Using r2SCAN as implemented in VASP, we computed the effective hole mass and mean nearest-neighbour distance of 15 crystals that contain aluminium. The table below summarizes these values.

```
crystal,hole mass (mₑ),mean nearest-neighbour distance (Å)
Y2ScAl3N6 (P3m1),3.08,2.00
AlFe2BiO6 (R3),1.38,1.97
ZrTiAl4O10 (Amm2),1.12,1.87
Al2Se2S (Cm),0.86,2.33
AlGaS3 (R3c),0.63,2.38
Al2CdTe4 (I-4),0.39,2.67
Al8As5P3 (Amm2),0.33,2.40
Al2AsP (P-4m2),0.31,2.40
Al2B3As5 (R3m),0.31,2.16
Al3InAs2P2 (P-4m2),0.29,2.44
Al4GaAs3P2 (I-4m2),0.28,2.41
Al5InSb4As2 (P3m1),0.19,2.58
AlGaInSb3 (P1),0.12,2.69
AlGa2Sb2As (Imm2),0.11,2.57
AlGa5Sb6 (P3m1),0.07,2.66
```

- The mean nearest-neighbour distance ranges from 1.87 Å for ZrTiAl4O10 up to 2.69 Å for AlGaInSb3.
- Crystals with a larger effective hole mass tend to have a smaller mean nearest-neighbour distance.
- The trend does not hold for Al2CdTe4 and Al4GaAs3P2. Although the effective hole mass of Al2CdTe4, 0.39 mₑ, is larger than that of Al4GaAs3P2, 0.28 mₑ, its mean nearest-neighbour distance is larger, at 2.67 Å against 2.41 Å.